Using UPET with PET-OMAD-S, maximum zone-centre phonon frequency without LO shift, minimum optical phonon frequency and density were computed for 12 crystals that contain cadmium, and these values make up the table below. Only the mean atomic mass was obtained without calculation, simply from the formula.

| crystal | structure | max. phonon at Γ, no LO shift (cm⁻¹) | mean atomic mass (u) | min. optical phonon at Γ (cm⁻¹) | density (g/cm³) |
|---|---|---|---|---|---|
| ScCdSbS4 | I-4 | 342.8 | 58 | 10.19 | 3.66 |
| CdHg2Te3 | I-4m2 | 144.4 | 149 | 11.40 | 7.19 |
| ZnCd3Te4 | P3m1 | 180.8 | 114 | 25.32 | 5.80 |
| Cd2SnPbS4 | Cmmm | 250.4 | 85 | 29.54 | 6.37 |
| Al2CdPd | Heusler | 214.5 | 68 | 42.38 | 7.02 |
| La2CdGe | Amm2 | 146.3 | 116 | 44.04 | 6.79 |
| Zr4AlCdC2 | P-6m2 | 576.2 | 66 | 51.97 | 6.31 |
| CdSnS2 | P4/mmm | 194.6 | 74 | 52.52 | 5.70 |
| Cd2AuSn | F-43m | 106.3 | 135 | 52.95 | 10.63 |
| CdPdF6 | R-3 | 575.4 | 42 | 113.99 | 5.04 |
| LiCd2Pt | Heusler | 314.3 | 107 | 124.19 | 10.59 |
| Li2InCd | F-43m | 316.0 | 60 | 125.21 | 5.44 |

At the top of the range stands Zr4AlCdC2, with a maximum zone-centre phonon frequency without LO shift of 576.2 cm⁻¹. At the bottom stands Cd2AuSn, with 106.3 cm⁻¹. If the rows are compared pairwise, the one with the higher mean atomic mass usually has the lower maximum zone-centre phonon frequency without LO shift. Against the tendency, Zr4AlCdC2 combines a higher mean atomic mass than ScCdSbS4 (66 u against 58 u) with a maximum zone-centre phonon frequency without LO shift that is higher (576.2 cm⁻¹ against 342.8 cm⁻¹).